# Films that contain arsenic: mean nearest-neighbour distance and surface energy

Each row holds one of 14 films that contain arsenic. The columns give the mean nearest-neighbour distance and surface energy, calculated with PET-MAD-S 1.6 in UPET.

<table>
<tr><th>crystal</th><th>crystal structure</th><th>film</th><th>mean nearest-neighbour distance (Å)</th><th>surface energy (J/m²)</th></tr>
<tr><td>CdSnAsP(11-20)</td><td>R3m</td><td>4.2 Å</td><td>2.480</td><td>0.499</td></tr>
<tr><td>Ga5Sb2As3(010)</td><td>Cm</td><td>8.4 Å</td><td>2.480</td><td>0.591</td></tr>
<tr><td>Ga3Sb2As(100)</td><td>Imm2</td><td>6.3 Å</td><td>2.512</td><td>0.603</td></tr>
<tr><td>Al2In2As3P(010)</td><td>Cm</td><td>10.2 Å</td><td>2.458</td><td>0.663</td></tr>
<tr><td>GaInAsN(11-20)</td><td>R3m</td><td>7.6 Å</td><td>2.077</td><td>0.674</td></tr>
<tr><td>In5As3P2(11-20)</td><td>R3m</td><td>6.5 Å</td><td>2.573</td><td>0.677</td></tr>
<tr><td>CaLiGaAs2(11-20)</td><td>P3m1</td><td>6.2 Å</td><td>2.538</td><td>0.713</td></tr>
<tr><td>In3AsP2(100)</td><td>I4/mmm</td><td>5.9 Å</td><td>2.726</td><td>0.748</td></tr>
<tr><td>Zn2As3I(001)</td><td>C2/c</td><td>15.4 Å</td><td>2.489</td><td>0.801</td></tr>
<tr><td>Al3As2P(010)</td><td>Cc</td><td>17.9 Å</td><td>2.391</td><td>0.913</td></tr>
<tr><td>GaB2As3(110)</td><td>Cmc2_1</td><td>16.1 Å</td><td>2.124</td><td>0.926</td></tr>
<tr><td>Ca4As2O(100)</td><td>I4/mmm</td><td>9.0 Å</td><td>2.573</td><td>0.961</td></tr>
<tr><td>Al6SbAsP4(010)</td><td>Cm</td><td>6.0 Å</td><td>2.372</td><td>1.000</td></tr>
<tr><td>NbAs(100)</td><td>I4_1md</td><td>6.9 Å</td><td>2.562</td><td>2.359</td></tr>
</table>

Knowing the surface energy of a crystal here gives no clear hint about its mean nearest-neighbour distance.